## Calculated volume per atom and formation energy of crystals that contain indium

This table gives calculated values of volume per atom and formation energy for 9 crystals that contain indium. The calculations were done with SevenNet-l3i5 in SevenNet. The mean atomic mass is included for comparison. It follows from the formula rather than from the calculations.

| crystal | volume per atom (Å³) | mean atomic mass (u) | formation energy (eV/atom) |
|---|---|---|---|
| Sc2Zn2AlInO8 (Cm) | 12.3 | 35 | −2.338 |
| Ti5In2CoN2 (I4/mmm) | 14.2 | 56 | −0.746 |
| Y2ScInN4 (C2/m) | 13.5 | 49 | −1.275 |
| BaAl2In2 (Imm2) | 27.2 | 84 | −0.306 |
| InAgS2 (Pna2_1) | 25.4 | 72 | −0.438 |
| Ga3In2N5 (C2) | 13.4 | 51 | −0.251 |
| In2SbN (P3m1) | 23.5 | 91 | 0.241 |
| AlIn3O6 (R3) | 12.0 | 47 | −1.884 |
| Hf2InC (P6_3/mmc) | 17.9 | 121 | −0.752 |

The volume per atom and the mean atomic mass tend to rise together in this table, although not without exception. Compare BaAl2In2 with Hf2InC. Although BaAl2In2 has the larger volume per atom of the two (27.2 Å³ and 17.9 Å³), its mean atomic mass of 84 u is lower than the 121 u of Hf2InC. The largest volume per atom in this table is that of BaAl2In2, 27.2 Å³, while the smallest is that of AlIn3O6, 12.0 Å³.